# Effective hole mass and mean nearest-neighbour distance across crystals of space group I4mm

The table below lists effective hole mass and mean nearest-neighbour distance for 8 crystals of space group I4mm. All values were calculated with PBE in VASP 6.6.1.

| crystal | hole mass (mₑ) | mean nearest-neighbour distance (Å) |
|---|---|---|
| SrLi2TaNbO7 | 1.65 | 2.0454 |
| Li6PbO5 | 1.63 | 1.9720 |
| SrLuGaO4 | 1.50 | 2.0615 |
| SrCaTiO4 | 1.48 | 2.0809 |
| BaTi2SnO6 | 1.22 | 2.0019 |
| ZnSn2PbO4 | 1.00 | 2.1817 |
| Ca4SbPO | 0.34 | 2.5961 |
| Ge5Te3SeS | 0.07 | 2.6750 |

Crystals with a larger mean nearest-neighbour distance mostly have a smaller effective hole mass. It is a tendency, not a strict rule. Compare SrLuGaO4 with BaTi2SnO6. SrLuGaO4 has the larger mean nearest-neighbour distance of the two, 2.0615 Å against 2.0019 Å. Its effective hole mass is still larger, 1.50 mₑ against 1.22 mₑ. The 3 crystals that contain strontium have a mean effective hole mass of 1.54 mₑ. The others average 0.85 mₑ. SrLi2TaNbO7 has the largest effective hole mass in the table, at 1.65 mₑ. Ge5Te3SeS has the smallest, at 0.07 mₑ.